Computed effective hole mass, formation energy and effective electron mass in crystals of four elements

Below are 6 crystals of four elements. Their effective hole mass, formation energy and effective electron mass come from BLYP+D3(BJ) calculations run in SIESTA 5.4.2. Unlike the other columns, the mean atomic mass comes from the formula, not from the calculations.

```
crystal,structure,hole mass (mₑ),formation energy (eV/atom),mean atomic mass (u),electron mass (mₑ)
Cd3TeSeS,Imm2,0.179,-0.53,95.98,0.068
Mg2ZnCdTe4,P3m1,0.341,-0.59,92.10,0.128
Zn3TeSeS,Imm2,0.248,-0.61,72.46,0.107
Mg2ZnCdSe4,P3m1,0.433,-1.00,67.79,0.141
Sr6GeCO2,Imm2,0.504,-1.51,64.24,0.256
Mg2SiGeO6,R3,2.241,-2.63,24.53,0.421
```

The order by effective electron mass and the order by effective hole mass are identical for every crystal in the table. Taking only the 3 crystals that contain tellurium, the mean effective electron mass comes to 0.101 mₑ, against 0.273 mₑ for the remaining ones.

Whether every crystal listed here can actually be made is not something these calculations tell us. Some are known only on paper.